# Mean nearest-neighbour distance, band gap and density of crystals of space group Pmn2_1, calculated values

Using the unnamed code at the r2SCAN+D3(BJ) level, I obtained the mean nearest-neighbour distance, band gap and density of 12 crystals of space group Pmn2_1, as listed below. I obtained the mean atomic mass from the formula of each crystal, not from the calculations.

| crystal | mean atomic mass (u) | mean nearest-neighbour distance (Å) | band gap (eV) | density (g/cm³) |
|---|---|---|---|---|
| CdSO4 | 34.74 | 1.60 | 4.065 | 4.790 |
| TaVO5 | 44.56 | 1.78 | 2.032 | 5.752 |
| SiCN2 | 17.03 | 1.53 | 1.967 | 3.189 |
| BiSbS2I2 | 108.11 | 2.75 | 1.912 | 5.859 |
| ScInN2 | 46.95 | 2.11 | 1.906 | 5.253 |
| ZnCu2SiS4 | 43.60 | 2.19 | 1.872 | 4.111 |
| WMoSe3S | 91.46 | 2.47 | 0.969 | 7.646 |
| NbIr2BiS8 | 78.57 | 2.42 | 0.147 | 6.341 |
| Nb2TeS3 | 68.27 | 2.52 | 0.000 | 5.253 |
| Zr2SiGe | 70.79 | 2.63 | 0.000 | 6.553 |
| WSe2 | 113.93 | 2.54 | 0.000 | 8.942 |
| ZrTiSi2 | 48.82 | 2.52 | 0.000 | 5.084 |

Nearly the same band gap does not mean the same mean nearest-neighbour distance here: BiSbS2I2 has 1.912 eV and 2.75 Å, ScInN2 has 1.906 eV and 2.11 Å. The band gap and the mean nearest-neighbour distance tend to move in opposite directions: where the band gap is larger, the mean nearest-neighbour distance is mostly smaller. I note an exception in BiSbS2I2 and NbIr2BiS8: BiSbS2I2 has the larger band gap (1.912 eV, against 0.147 eV for NbIr2BiS8), while its mean nearest-neighbour distance of 2.75 Å is larger than the 2.42 Å of NbIr2BiS8.